## Computed change in volume per atom, density of states near the Fermi level, substitution energy and distance to the site's neighbours for a set of point defects in crystals that contain iridium

What follows is a table of 13 point defects in crystals that contain iridium together with their change in volume per atom, density of states near the Fermi level, substitution energy and distance to the site's neighbours, each value calculated with r2SCAN in VASP.

```
crystal  crystal structure                      defect  change in volume (%)  DOS within 0.4 eV of the Fermi level (states/eV per atom)  substitution energy (eV)  mean distance to neighbours (Å)
HfIr3           Cu3Au type  Mn-doped, cell of 32 atoms                  -1.4                                                       0.65                       3.9                           2.6907
Zr2Ir               I4/mcm  Si-doped, cell of 24 atoms                  -1.3                                                       1.08                       0.4                           2.8006
Y5Ir3               P4/ncc  Sc-doped, cell of 32 atoms                  -1.0                                                       0.63                      -0.3                           3.0819
PtIr7                 Cmmm  Co-doped, cell of 32 atoms                  -0.8                                                       0.96                      -0.4                           2.6934
Ir                     fcc  Cr-doped, cell of 27 atoms                  -0.7                                                       0.83                      -0.8                           2.6721
ScIr2          cubic Laves  Mg-doped, cell of 24 atoms                  -0.2                                                       0.75                       1.6                           3.0836
InIr3           Cu3Au type  Cd-doped, cell of 32 atoms                  -0.1                                                       0.94                       0.9                           2.8023
AlIr             CsCl type  Zn-doped, cell of 32 atoms                  -0.1                                                       0.16                       0.9                           2.6188
Al4CuIr               I422  Ga-doped, cell of 24 atoms                   0.1                                                       0.37                       0.4                           2.9603
Ta2NbIr            Heusler  Hf-doped, cell of 32 atoms                   0.4                                                       0.47                       0.9                           2.8189
Ir3W              P6_3/mmc  Ta-doped, cell of 24 atoms                   0.4                                                       0.51                      -1.6                           2.7580
TiIr3           Cu3Au type  Ta-doped, cell of 32 atoms                   0.5                                                       0.67                       0.1                           2.7419
IrO2                  Pa-3   F-doped, cell of 24 atoms                   1.0                                                       0.60                      -0.1                           2.0878
```

Among all entries, Mn-doped HfIr3 shows the highest substitution energy and Ta-doped Ir3W the lowest substitution energy, with values of 3.9 eV and -1.6 eV respectively. Sorting the table by distance to the site's neighbours does not bring the substitution energy into any recognisable order. With distance to the site's neighbours values of 2.6907 Å and 2.6934 Å, Mn-doped HfIr3 and Co-doped PtIr7 are close in this respect, but their substitution energy values of 3.9 eV and -0.4 eV set them clearly apart. The workflow considers neutral defects only, with energies for atoms taken from or given to the pure elements.